**Table: volume per atom and band gap of crystals that contain oxygen**

The table lists 18 crystals that contain oxygen together with their volume per atom and band gap. All values were calculated with PBEsol in VASP.

| crystal | structure | volume per atom (Å³) | band gap (eV) |
|---|---|---|---|
| Ir2WMoO10 | Cm | 12.986 | 0.00 |
| Ag2GeO3 | Pmmn | 13.475 | 0.00 |
| NaSr6LiIr2O12 | R32 | 13.637 | 0.00 |
| LiScRu2O6 | I-42m | 10.692 | 0.00 |
| AlHO2 | Pnnm | 6.931 | 6.10 |
| NbAlO4 | Cmmm | 10.301 | 1.42 |
| Y2PtSnO6 | R-3 | 13.640 | 0.00 |
| LiAgBi2O6 | R3 | 12.883 | 0.00 |
| Sc2O3 | R-3m | 21.382 | 2.10 |
| VAgSeO5 | Pbcm | 13.218 | 0.39 |
| In2CuO4 | I4/mmm | 11.467 | 0.00 |
| Li3Co2NiO6 | C2/m | 8.037 | 0.00 |
| SnSiO4 | P6_3mc | 22.409 | 2.95 |
| ZrZnO3 | C2/m | 13.252 | 3.27 |
| Na2InAgO2 | I4mm | 16.887 | 0.00 |
| V2WMoO10 | P-4 | 13.502 | 0.00 |
| Sr2RuBiO6 | C2/m | 14.141 | 0.00 |
| MgCdCu2O4 | P4mm | 13.429 | 0.00 |

Knowing the volume per atom of a crystal here tells us little about its band gap. The two are not clearly related.